The calculations used r2SCAN in VASP 6.6.1 and cover 6 crystals that contain cobalt. For each, the table gives the reflectance at 589 nm and density of states near the Fermi level.

| crystal | structure | reflectance at 589 nm (%) | DOS within 0.2 eV of the Fermi level (states/eV per atom) |
|---|---|---|---|
| Co2CuPdO4 | P2/m | 38.01 | 0.25 |
| Co2NiCuO4 | P2/m | 39.13 | 0.31 |
| Co2CuPtO4 | P2/m | 40.31 | 0.27 |
| Mn4Al5Co | P4/mmm | 49.14 | 0.46 |
| NbCo2Ag | Heusler | 56.12 | 0.42 |
| TiCoGe | P-62m | 56.37 | 0.59 |

Of all crystals listed, TiCoGe has the highest reflectance at 589 nm (56.37 %), while Co2CuPdO4 has the lowest reflectance at 589 nm (38.01 %). A higher reflectance at 589 nm generally goes with a higher density of states near the Fermi level, although not in every case. Co2CuPtO4 and Co2NiCuO4 run against this tendency. Co2CuPtO4 has the higher reflectance at 589 nm of the two (40.31 % against 39.13 %), yet its density of states near the Fermi level is lower (0.27 states/eV per atom against 0.31 states/eV per atom). The reflectance at 589 nm is almost equal for NbCo2Ag (56.12 %) and TiCoGe (56.37 %), whereas the density of states near the Fermi level is 0.42 states/eV per atom and 0.59 states/eV per atom, respectively.